For 6 crystals of two elements, the density and volume per atom were calculated with VASP 6.6.1 at the PBEsol level and are given in the table. The mean atomic mass depends only on the formula and is therefore not a calculated result.

| crystal | density (g/cm³) | mean atomic mass (u) | volume per atom (Å³) |
|---|---|---|---|
| C3N4 (R3m) | 2.4 | 13.2 | 9.2 |
| ScAl (Cmcm) | 3.0 | 36.0 | 19.7 |
| Ge31Sn (I-43m) | 5.3 | 74.1 | 23.2 |
| In3Se (Cu3Au type) | 6.9 | 105.9 | 25.5 |
| LaHg2 (P6/mmm) | 11.8 | 180.0 | 25.3 |
| Ta2Bi (P6_3/mmc) | 16.0 | 190.3 | 19.8 |

The order of the crystals by mean atomic mass is the same as their order by density, without exception. The highest density in the table is that of Ta2Bi, 16.0 g/cm³, and the lowest is that of C3N4, 2.4 g/cm³.